The table gives the mean nearest-neighbour distance and surface energy calculated for 19 films with (11-20) faces. The calculations were performed with MACE at the MACE-MPA-0 level.

\begin{tabular}{lrrrr}
\hline
crystal & crystal structure & film & mean nearest-neighbour distance (Å) & surface energy (J/m²) \\
\hline
Na3Li3Sb2(11-20) & P3m1 & 10.1 Å & 2.89 & 0.3 \\
KBiS2(11-20) & R-3m & 8.3 Å & 2.73 & 0.3 \\
AlGaIn2Sb4(11-20) & P3m1 & 8.9 Å & 2.73 & 0.4 \\
GaIn4Sb3As2(11-20) & R3m & 6.7 Å & 2.69 & 0.4 \\
NiPd(11-20) & R-3m & 8.0 Å & 2.52 & 1.7 \\
PtTeSe(11-20) & P3m1 & 9.8 Å & 2.52 & 0.7 \\
Mg2SeS(11-20) & R-3m & 7.5 Å & 2.51 & 0.6 \\
BaAl2P2(11-20) & P6\_3/mmc & 7.9 Å & 2.50 & 0.6 \\
MgZnSe2(11-20) & R3m & 6.1 Å & 2.47 & 0.4 \\
TiAl2Co(11-20) & R3m & 4.3 Å & 2.45 & 1.5 \\
Al3CoCu(11-20) & P3m1 & 8.1 Å & 2.41 & 1.5 \\
Ga2SbP(11-20) & P3m1 & 4.1 Å & 2.41 & 0.4 \\
HfBe2(11-20) & P6/mmm & 5.7 Å & 2.30 & 2.1 \\
Nb2PC(11-20) & P6\_3/mmc & 6.5 Å & 2.24 & 2.1 \\
GaBP2(11-20) & R3m & 7.0 Å & 2.04 & 0.4 \\
WMo3N4(11-20) & P-6m2 & 4.3 Å & 2.04 & 2.1 \\
Zn3CdO4(11-20) & P3m1 & 6.6 Å & 1.97 & 0.7 \\
LiAlO2(11-20) & R-3m & 8.5 Å & 1.89 & 1.9 \\
VB2(11-20) & P6/mmm & 7.5 Å & 1.89 & 3.4 \\
\hline
\end{tabular}

On the whole, crystals with a higher surface energy are found to have a smaller mean nearest-neighbour distance. This tendency does not hold for NiPd(11-20) and GaBP2(11-20). Although NiPd(11-20) has the higher surface energy of the two (1.7 J/m² against 0.4 J/m²), its mean nearest-neighbour distance, 2.52 Å, is larger than that of GaBP2(11-20), 2.04 Å. The trend is not followed by PtTeSe(11-20) and Ga2SbP(11-20) either. With 0.7 J/m², PtTeSe(11-20) has the higher surface energy of the two (compared with 0.4 J/m² for Ga2SbP(11-20)), but its mean nearest-neighbour distance of 2.52 Å is larger than that of Ga2SbP(11-20), 2.41 Å.